Overview of densities of states near the Fermi level for crystals of space group Cmmm

For 15 crystals of space group Cmmm, the table lists densities of states near the Fermi level. These are calculated values, obtained with HSE06 in the unnamed plane-wave code. The structures had already been relaxed with r2SCAN before any of these calculations. Unlike the other values, the mean atomic mass does not depend on the calculations, only on the formula.

| crystal | DOS within 0.2 eV of the Fermi level (states/eV per atom) | mean atomic mass (u) |
|---|---|---|
| Mo2SiGe | 0.66 | 73.15 |
| Y3HfN4 | 0.12 | 62.65 |
| Al3NiRu2 | 0.17 | 56.96 |
| TaCo2Mo | 0.65 | 98.69 |
| TiCo2Mo | 0.72 | 65.42 |
| NbCo2Mo | 0.66 | 76.68 |
| In3Ni2Cu | 0.29 | 87.57 |
| V5Sn | 0.53 | 62.24 |
| V5In | 0.52 | 61.59 |
| V5Al | 0.59 | 46.95 |
| V5Si | 0.51 | 47.13 |
| TaWSi2Ge2 | 0.19 | 94.37 |
| In3Ni2Au | 0.37 | 109.80 |
| CuPt3 | 0.56 | 162.20 |
| WMoSi2Ge2 | 0.06 | 80.20 |

The mean atomic mass and the density of states near the Fermi level seem to vary quite independently of each other in these crystals. The density of states near the Fermi level is highest for TiCo2Mo, at 0.72 states/eV per atom, and lowest for WMoSi2Ge2, at 0.06 states/eV per atom. If you take the 3 crystals that contain cobalt, their mean density of states near the Fermi level comes to 0.68 states/eV per atom, against 0.38 states/eV per atom for the remainder.